The following table contains the maximum zone-centre phonon frequency without LO shift and minimum optical phonon frequency of 8 crystals that contain oxygen. All values are calculated, using MACE-MPA-0+D3(BJ) in MACE 0.3.16.

| crystal | max. phonon at Γ, no LO shift (cm⁻¹) | min. optical phonon at Γ (cm⁻¹) |
|---|---|---|
| Si3SnO8 (P3m1) | 1205.0 | -213 |
| Ba2TaBiO6 (P2_1/c) | 727.9 | -186 |
| SiGe2SnO8 (Pmmm) | 851.5 | 112 |
| LuInO3 (R32) | 591.8 | 116 |
| HfTiAl4O10 (Amm2) | 859.1 | 125 |
| CaTi3Pb2O9 (P4mm) | 896.2 | 34 |
| Sb4S3O3 (C2) | 575.1 | 21 |
| ZnPb3O4 (I4mm) | 502.4 | 62 |

Of the crystals in the table, HfTiAl4O10 has the highest minimum optical phonon frequency (125 cm⁻¹) and Si3SnO8 the lowest (-213 cm⁻¹). No clear relation between the maximum zone-centre phonon frequency without LO shift and the minimum optical phonon frequency is apparent in this table. For clarity: imaginary phonon frequencies are recorded in the table as negative numbers. A structure with such frequencies is not stable in the form considered.